### Computed values for point defects in crystals that contain copper: change in volume per atom and substitution energy

Below are the change in volume per atom and substitution energy of 19 point defects in crystals that contain copper. All values come from calculations with PBEsol in VASP 6.6.1.

```
crystal       crystal structure                                                               defect  change in volume (%)  substitution energy (eV)
CoCuBC                     Amm2                                           Au-doped, cell of 32 atoms                  6.01                      1.79
Ba2LaTaCu2O8             P4/mmm                                           In-doped, cell of 28 atoms                  2.99                     -1.17
InCuO2                     R-3m                                            F-doped, cell of 28 atoms                  2.14                      0.26
CuPd                  CsCl type                                           Sn-doped, cell of 32 atoms                  1.84                     -2.04
TiAl3Cu                    P3m1                                           Ag-doped, cell of 30 atoms                  1.65                      0.54
ZnCu2GeS4                 I-42m                                           In-doped, cell of 40 atoms                  1.28                     -0.17
Ba2CuClO2                  R-3m                                           Zn-doped, cell of 24 atoms                  0.67                      0.90
AlCu                    WC type                                           Li-doped, cell of 36 atoms                  0.41                     -0.06
Cu4Pd                    P4_2/m                                           Zn-doped, cell of 40 atoms                  0.37                     -0.65
AlNiCu                     I4mm                                           Ga-doped, cell of 27 atoms                  0.20                      0.43
InCuSe2                   I-42d                                           Na-doped, cell of 32 atoms                  0.16                      0.30
LaCoCuSi2                 I-4m2                                           Ni-doped, cell of 25 atoms                  0.10                     -0.45
Al4CuIr                    I422                                           Zn-doped, cell of 24 atoms                 -0.11                      0.56
VCu3Se4                   P-43m                                            P-doped, cell of 32 atoms                 -0.42                      1.23
Cu2S                   I4_1/amd  P-doped, +0.75% biaxial strain in the (001) plane, cell of 24 atoms                 -0.47                      0.78
CuAuSn2                      R3                                           Zn-doped, cell of 24 atoms                 -0.58                      0.44
TiAl4Cu                  I4/mmm                                           Ni-doped, cell of 24 atoms                 -0.62                     -0.47
Cu3AsS4                   P-43m                                           Si-doped, cell of 32 atoms                 -1.10                     -1.82
CuInS2                 P6_3/mmc                                           Zn-doped, cell of 32 atoms                 -1.83                      0.92
```

Of the crystals in the table, Au-doped CoCuBC has the highest substitution energy (1.79 eV) and Sn-doped CuPd has the lowest substitution energy (-2.04 eV). No clear connection between the change in volume per atom and the substitution energy can be read from this table.

All defects are taken as neutral. Their energies refer to atoms exchanged with the pure elements.